### Density of states near the Fermi level and change in volume per atom of silver-doped crystals

Given below are density of states near the Fermi level and change in volume per atom of 18 silver-doped crystals, as calculated with HSE06 using the unnamed plane-wave code.

| crystal | crystal structure | defect | DOS within 0.4 eV of the Fermi level (states/eV per atom) | change in volume (%) |
|---|---|---|---|---|
| Mo | bcc | Ag-doped, cell of 32 atoms | 0.458 | 0.28 |
| Al6Ni3PtRu2 | P4/mmm | Ag-doped, cell of 48 atoms | 0.248 | 0.66 |
| Ta2Si | I4/mcm | Ag-doped, cell of 24 atoms | 0.406 | 0.11 |
| Ru2B3 | P6_3/mmc | Ag-doped, cell of 40 atoms | 0.157 | 1.32 |
| Fe | fcc | Ag-doped, cell of 27 atoms | 0.599 | 1.84 |
| RuSi | CsCl type | Ag-doped, cell of 32 atoms | 0.200 | 1.80 |
| NiSi2 | fluorite | Ag-doped, cell of 24 atoms | 0.167 | 0.53 |
| TaPd3 | I4/mmm | Ag-doped, cell of 36 atoms | 0.280 | 0.42 |
| CaCuO2 | P4/mmm | Ag-doped, cell of 32 atoms | 0.162 | 0.45 |
| InPt7 | Fm-3m | Ag-doped, cell of 32 atoms | 0.804 | -0.54 |
| SrCu2O3 | Cmmm | Ag-doped, cell of 36 atoms | 0.227 | 1.59 |
| Ta3Au | Pm-3n | Ag-doped, cell of 32 atoms | 0.891 | 0.13 |
| Ti2Pd | I4/mmm | Ag-doped, cell of 27 atoms | 0.513 | 1.02 |
| AlPt3 | P4/mbm | Ag-doped, cell of 32 atoms | 0.378 | 0.46 |
| Bi | R-3m | Ag-doped, cell of 32 atoms | 0.247 | -2.15 |
| TiAlCu2 | Heusler | Ag-doped, cell of 32 atoms | 0.320 | 1.43 |
| TiAu | P4/nmm | Ag-doped, cell of 32 atoms | 0.384 | 0.04 |
| V | bcc | Ag-doped, cell of 54 atoms | 1.109 | 0.63 |

The highest density of states near the Fermi level is found for Ag-doped V (1.109 states/eV per atom), the lowest for Ag-doped Ru2B3 (0.157 states/eV per atom). In this table, the change in volume per atom does not follow the density of states near the Fermi level in any clear way.

Averaged over the 3 crystals that contain ruthenium, the density of states near the Fermi level is 0.202 states/eV per atom. Over the remaining crystals it is 0.463 states/eV per atom. Ag-doped Al6Ni3PtRu2 and Ag-doped Bi have nearly the same density of states near the Fermi level (0.248 states/eV per atom and 0.247 states/eV per atom), but their change in volume per atom differs clearly: 0.66 % against -2.15 %.